Computed values for crystals with the zinc-blende structure: lattice parameter a and bulk modulus

Calculations with PBE+D4 in CP2K 2026.2 give the lattice parameter a and bulk modulus for each of the 9 crystals with the zinc-blende structure in the table.

| crystal | a (Å) | bulk modulus (GPa) |
|---|---|---|
| InN | 5.032 | 127.72 |
| CuSe | 5.457 | 78.15 |
| CdS | 5.865 | 57.61 |
| InP | 5.906 | 65.47 |
| InAs | 6.135 | 53.83 |
| GaSb | 6.136 | 45.34 |
| HgSe | 6.202 | 47.77 |
| CdTe | 6.551 | 39.61 |
| InSb | 6.561 | 42.04 |

As a tendency, a higher bulk modulus goes with a smaller lattice parameter a. A few crystals may depart from it. Compare InP with CdS: the bulk modulus is higher for InP (65.47 GPa) than for CdS (57.61 GPa), while the lattice parameter a of InP (5.906 Å) is larger than that of CdS (5.865 Å). This is an exception to the tendency. With 6.561 Å, the lattice parameter a of InSb is the largest in the table. The lattice parameter a of InN, 5.032 Å, is the smallest.